Below are band gap, electron affinity and ionisation energy for 9 films that contain mercury. These are calculated values, obtained with PBE0@PBE in GPAW 26.7.0. Before these calculations, all structures had been relaxed with PBEsol.

| crystal | crystal structure | film | band gap (eV) | electron affinity (eV) | ionisation energy (eV) |
|---|---|---|---|---|---|
| Hg2P3Cl(001) | C2/c | 11.2 Å | 1.1 | 4.612 | 5.73 |
| Cd4HgTe5(100) | I-4 | 20.5 Å | 2.0 | 3.956 | 5.93 |
| Zn3Hg2S5(11-20) | – | 8 Å, S at the surface | 3.1 | 3.765 | 6.91 |
| Zn3Hg2SeS4(11-20) | – | 8 Å, Se at the surface | 3.1 | 3.702 | 6.79 |
| Zn3Hg2TeS4(11-20) | – | 8 Å, Te at the surface | 3.1 | 3.401 | 6.48 |
| ZnHgSeS(11-20) | R3m | 4.1 Å | 3.4 | 3.349 | 6.74 |
| Be2CdHgS4(11-20) | P3m1 | 5.6 Å | 3.8 | 3.249 | 7.01 |
| Mg2ZnHg2Te5(010) | Cm | 4.5 Å | 3.4 | 2.876 | 6.25 |
| ZnCd3HgTe5(010) | Cm | 4.5 Å | 3.3 | 2.812 | 6.09 |

Be2CdHgS4(11-20) has the largest band gap in the table, at 3.8 eV. Hg2P3Cl(001) has the smallest, at 1.1 eV. A larger band gap tends to go with a smaller electron affinity. This is a tendency, not a strict rule. Be2CdHgS4(11-20) and ZnCd3HgTe5(010) go against this tendency. Be2CdHgS4(11-20) has the larger band gap of the two (3.8 eV against 3.3 eV). Yet its electron affinity is larger: 3.249 eV against 2.812 eV.